**Films that contain selenium: band gap, ionisation energy and electron affinity**

We calculated the band gap, ionisation energy and electron affinity of 7 films that contain selenium with PBEsol+D3 in GPAW, and the table summarizes the results. Structural relaxation was done beforehand with PBEsol.

```
crystal	crystal structure	film	band gap (eV)	ionisation energy (eV)	electron affinity (eV)
Bi2SeO2(101)	I4/mmm	7.4 Å	1.634	4.57	2.94
MgSe(110)	zinc blende	10.5 Å	2.659	6.28	3.62
Bi2TeSe(11-20)	R-3m	4.7 Å	0.194	4.23	4.04
Cd2HgTe2Se(11-20)	P3m1	9.0 Å	1.060	5.26	4.20
MgCd3Se2S2(010)	Cm	8.4 Å	1.857	6.09	4.23
In2SeS(100)	Pmn2_1	8.1 Å	0.885	5.29	4.41
Cu4SeO(110)	P-43m	13.2 Å	0.405	4.96	4.55
```

Looking at the band gap column, the largest value is 2.659 eV for MgSe(110) and the smallest is 0.194 eV for Bi2TeSe(11-20). Crystals with a larger band gap mostly have a higher ionisation energy as well, though this is a tendency and not a strict rule. Compare Bi2SeO2(101) with In2SeS(100). Although Bi2SeO2(101) has the larger band gap (1.634 eV versus 0.885 eV), its ionisation energy of 4.57 eV is lower than the 5.29 eV of In2SeS(100).